**Density and volume per atom of crystals of space group Cm**

The table lists 9 crystals of space group Cm with their density and volume per atom. Every value comes from my PET-OMat-S calculations in UPET 0.3.1.

```
crystal     density (g/cm³)  volume per atom (Å³)
TiSiC2                 3.49                11.896
Y2Sc2AlN5              4.85                12.480
Zn4CdO5                5.71                13.195
Si3Ge2C                3.84                17.407
Zn3Te2S                5.10                26.229
GaIn3As2P2             4.90                26.535
RbAgAu6S4              7.55                27.555
GeSn6C                 5.65                29.299
La6MgPb                6.48                34.112
```

Where the volume per atom is larger, the density is mostly higher as well. One case that goes against this is GaIn3As2P2 and Zn4CdO5: GaIn3As2P2 has the larger volume per atom of the two (26.535 Å³ against 13.195 Å³), yet its density of 4.90 g/cm³ is lower than the 5.71 g/cm³ of Zn4CdO5. The density follows from the mean atomic mass over the volume per atom, times 1.6605 to go from u per Å³ to g/cm³. The spread in density is set by RbAgAu6S4, at 7.55 g/cm³, and TiSiC2, at 3.49 g/cm³.